What follows is a table of density of states near the Fermi level and volume per atom for 9 crystals of space group P-6m2 that contain nitrogen, all of it calculated with rVV10 in VASP 6.6.1.

\begin{tabular}{lrr}
\hline
crystal & DOS within 0.2 eV of the Fermi level (states/eV per atom) & volume per atom (Å³) \\
\hline
OsBrN & 0.88 & 15.5 \\
WBrN & 0.83 & 15.5 \\
TcBrN & 0.82 & 14.9 \\
ReBrN & 0.65 & 15.0 \\
TaNb2CN2 & 0.43 & 11.4 \\
TaMo2CN2 & 0.33 & 10.8 \\
TaW2CN2 & 0.33 & 10.9 \\
Ga2IN & 0.19 & 22.7 \\
Al2IN & 0.18 & 21.6 \\
\hline
\end{tabular}

I looked for a link between the density of states near the Fermi level and the volume per atom in these crystals and did not find a clear one. On average, the volume per atom is 11.0 Å³ for the 3 crystals that contain tantalum and 17.5 Å³ for the rest. These calculations do not show which of the crystals can be made in practice. Some of them exist only on paper.